Calculated work function and density of states near the Fermi level of films with (010) faces

Using VASP 6.6.1, PW91 calculations were carried out for 19 films with (010) faces. The table holds their calculated work function and density of states near the Fermi level. Structure relaxation had been done earlier with PBEsol.

```
crystal,crystal structure,film,work function (eV),DOS within 0.2 eV of the Fermi level (states/eV per atom)
CoNi2Pt2(010),Imm2,7.2 Å,5.21,1.424
Co2W2BP(010),Pmn2_1,5.8 Å,4.98,1.041
CoPtSi2(010),Pmc2_1,11.8 Å,4.75,0.310
NbIrSi(010),Pnma,7.6 Å,4.73,0.785
TiTaSi4(010),Amm2,7.1 Å,4.68,0.456
PdPtGe2(010),Pmn2_1,11.4 Å,4.65,0.318
Pd3P(010),Pnma,3.7 Å,4.63,0.773
Ru2AsP(010),Pmn2_1,5.6 Å,4.60,1.114
MnCoP(010),Pnma,6.8 Å,4.59,0.684
HfTa3Nb2(010),–,"14 Å, Hf at the surface",4.58,1.421
ZnAl2Ga2Pt(010),R3m,6.3 Å,4.48,0.469
TaWSi4(010),Cmmm,4.0 Å,4.46,1.019
WMoSi3Ge(010),Amm2,4.6 Å,4.45,0.664
TiNbSi4(010),P2_1/m,7.1 Å,4.41,0.421
FeNiB(010),Ima2,10.0 Å,4.03,0.831
TiNbGe2(010),Cmmm,9.4 Å,3.78,0.676
ZrTiSi2(010),Pmc2_1,15.4 Å,3.76,0.633
TiSi(010),Cmmm,12.4 Å,3.60,0.677
HfTiN2(010),Pmmn,8.8 Å,2.41,0.445
```

In this set, the work function did not follow the density of states near the Fermi level in any clear way. Averaged over the 6 crystals that contain titanium, the work function was 3.77 eV, against 4.63 eV for the rest.